Crystals of two elements and their calculated elastic constant C11 and shear modulus

Collected here are the elastic constant C11 and shear modulus of 16 crystals of two elements. None of the values is taken from experiment, since each was obtained in an EAM calculation with LAMMPS.

| crystal | structure | C11 (GPa) | shear modulus (GPa) |
|---|---|---|---|
| NiPd | P3m1 | 238.45 | 50.86 |
| Ni7Cu | Fm-3m | 239.24 | 84.22 |
| Fe5Ni | P-3m1 | 213.09 | 34.43 |
| Fe4Co3 | R-3m | 239.29 | 37.99 |
| FeAg3 | Cu3Au type | 168.99 | 46.62 |
| Fe4Pd | R-3m | 303.59 | 71.16 |
| Al5Co | P4/mmm | 142.69 | 33.60 |
| Co3Cu | P-6m2 | 251.46 | 64.03 |
| Fe3Au | Cu3Au type | 156.15 | 40.82 |
| AgAu | P4/mmm | 211.42 | 34.50 |
| Co3Cu | R-3m | 267.45 | 60.85 |
| Al4Pt | I4/m | 194.00 | 45.63 |
| Co7Cu3 | P3m1 | 248.17 | 63.39 |
| Ni2Cu5 | R-3m | 247.38 | 58.50 |
| TaMo2 | P-3m1 | 384.25 | 103.34 |
| Fe5Mo3 | Im-3m | 289.85 | 89.26 |

A general tendency emerges from the data, in that a higher elastic constant C11 is usually found in crystals with a higher shear modulus. Not all crystals follow the trend, as Ni7Cu and Co3Cu (R-3m) show. The shear modulus is higher for Ni7Cu (84.22 GPa versus 60.85 GPa), but the elastic constant C11 of Ni7Cu, 239.24 GPa, is lower than that of Co3Cu (R-3m), 267.45 GPa. The calculated shear modulus reaches its largest value for TaMo2, namely 103.34 GPa, and its smallest for Al5Co, namely 33.60 GPa.